Here 11 crystals of space group R-3c that contain oxygen are set out with their lattice parameter c, mean nearest-neighbour distance and density. None of these figures is measured: each was computed with LDA in VASP. It is usual for LDA to give slightly smaller volumes than those measured, so the densities it gives are slightly high.

```
crystal	c (Å)	mean nearest-neighbour distance (Å)	density (g/cm³)
Fe2O3	13.1567	1.84	6.46
LiNbO3	13.5573	1.94	4.77
YCoO3	11.9958	1.94	6.72
Ti2O3	13.7869	1.98	4.80
YCrO3	12.4354	1.99	6.03
LaCoO3	12.7178	1.99	7.77
TaAgO3	13.7512	2.05	9.59
Sr3MgPtO6	11.0109	2.14	6.73
SrHfO3	13.8762	2.14	7.94
Y2O3	14.7797	2.21	5.38
Ba3NaSbO6	11.8544	2.22	6.13
```

Looking down the lattice parameter c column, the values run from 11.0109 Å for Sr3MgPtO6 up to 14.7797 Å for Y2O3. Knowing the lattice parameter c of a crystal in this table tells us little about its density. Ti2O3 and SrHfO3 have almost the same lattice parameter c, 13.7869 Å and 13.8762 Å, but clearly different densities: 4.80 g/cm³ and 7.94 g/cm³.